Using VASP with r2SCAN, I obtained the density, mean nearest-neighbour distance and effective electron mass of 13 crystals that contain phosphorus, listed in the table below.

```
crystal     structure  density (g/cm³)  mean nearest-neighbour distance (Å)  electron mass (mₑ)
Ca2PH3O6        P-62m            2.792                                1.398                 0.6
Zn2PHO5           P-1            4.154                                1.510                 0.4
Li3PO4           Pnma            2.478                                1.682                 0.6
B5Sb2AsP2         R3m            4.936                                2.037                 0.3
Al2InBP4           Cm            3.258                                2.208                 0.4
MgAs2P2        P2_1/c            3.632                                2.359                 0.4
Al2Ga6AsP7       P3m1            3.851                                2.369                 0.3
Ga5As2P3          R3m            4.630                                2.381                 0.2
Ga7As3P4          R3m            4.664                                2.384                 0.2
Ga4InP5         I-4m2            4.282                                2.385                 0.3
Al5SbAsP3         R3m            3.120                                2.411                 0.3
Al6As5P            Pm            3.498                                2.428                 0.3
K3PCl6          Fm-3m            2.003                                2.726                 0.7
```

Looking at the effective electron masses and densities together, a larger effective electron mass is mostly accompanied by a lower density. For Zn2PHO5 and Al5SbAsP3, the trend is reversed: Zn2PHO5 has the larger effective electron mass of the two (0.4 mₑ and 0.3 mₑ), but the density of Zn2PHO5 (4.154 g/cm³) is higher than that of Al5SbAsP3 (3.120 g/cm³). The comparison of B5Sb2AsP2 with Ga5As2P3 gives another exception. The effective electron mass of B5Sb2AsP2, 0.3 mₑ, is larger than the 0.2 mₑ of Ga5As2P3, whereas the density of B5Sb2AsP2, 4.936 g/cm³, is higher than the 4.630 g/cm³ of Ga5As2P3. The lowest density in this set is that of K3PCl6 (2.003 g/cm³), and the highest is that of B5Sb2AsP2 (4.936 g/cm³).